### Results for crystals that contain titanium: density, mean nearest-neighbour distance and Debye temperature

The density, mean nearest-neighbour distance and Debye temperature in this table rest on calculations with SCAN in VASP and cover 6 crystals that contain titanium.

| crystal | structure | density (g/cm³) | mean nearest-neighbour distance (Å) | elastic Debye temperature (K) |
|---|---|---|---|---|
| BaTiS3 | R3m | 4.11 | 2.515 | 339.3 |
| Ba2TiPbO6 | Fm-3m | 7.28 | 2.185 | 486.2 |
| PbTiO3 | cubic perovskite | 8.27 | 2.129 | 530.0 |
| TiO2 | P4_2/mnm | 4.25 | 1.950 | 770.7 |
| MgTiO3 | cubic perovskite | 3.61 | 2.063 | 784.3 |
| TiSiO4 | Cmmm | 4.26 | 1.819 | 942.9 |

In most pairs of crystals, the one with the larger mean nearest-neighbour distance has the lower Debye temperature. Compared with TiO2, MgTiO3 has a larger mean nearest-neighbour distance (2.063 Å against 1.950 Å) and still a Debye temperature that is higher (784.3 K against 770.7 K). The table places TiSiO4 at the top in Debye temperature with 942.9 K and BaTiS3 at the bottom with 339.3 K.